## Band gap and mean nearest-neighbour distance of crystals of space group P1

The entries in the table are the band gap and mean nearest-neighbour distance of 14 crystals of space group P1, computed with PBEsol in the unnamed plane-wave code.

| crystal | band gap (eV) | mean nearest-neighbour distance (Å) |
|---|---|---|
| Mg4Al3InP4O20 | 4.2 | 1.66 |
| HfSiGe4Sn2O16 | 3.0 | 1.76 |
| LuScSiGeO7 | 4.5 | 1.76 |
| Zr2HfSi3N8 | 2.5 | 1.81 |
| ScAl3Ga4O12 | 3.1 | 1.84 |
| Al2GaInSbN3 | 0.0 | 2.01 |
| Y2TaNbO8 | 2.8 | 2.03 |
| HfTa2Nb2C5 | 0.0 | 2.22 |
| Al2Ga4As3P3 | 1.3 | 2.38 |
| InCuTeS | 0.0 | 2.40 |
| Ga4In2As3P3 | 0.6 | 2.41 |
| Al4Ga2Sb3AsP2 | 0.9 | 2.44 |
| CoCu2Ag2Rh3 | 0.0 | 2.54 |
| Cs4ZrHfI7Br5 | 1.8 | 2.99 |

Of the crystals listed, Cs4ZrHfI7Br5 has the largest mean nearest-neighbour distance, 2.99 Å, and Mg4Al3InP4O20 the smallest, 1.66 Å. If the crystals are compared in pairs, the one with the larger mean nearest-neighbour distance mostly has the smaller band gap. An exception is found in Cs4ZrHfI7Br5 and Al2GaInSbN3, where the crystal with the larger mean nearest-neighbour distance, Cs4ZrHfI7Br5 (2.99 Å against 2.01 Å), has the larger band gap, 1.8 eV against 0.0 eV. Another case of this kind is Al4Ga2Sb3AsP2 compared with HfTa2Nb2C5. Although the mean nearest-neighbour distance of Al4Ga2Sb3AsP2 (2.44 Å) is larger than that of HfTa2Nb2C5 (2.22 Å), the band gap of Al4Ga2Sb3AsP2 (0.9 eV) is larger than that of HfTa2Nb2C5 (0.0 eV). In mean nearest-neighbour distance, Al2GaInSbN3 and Y2TaNbO8 hardly differ (2.01 Å against 2.03 Å). In band gap, however, they are well apart, at 0.0 eV and 2.8 eV.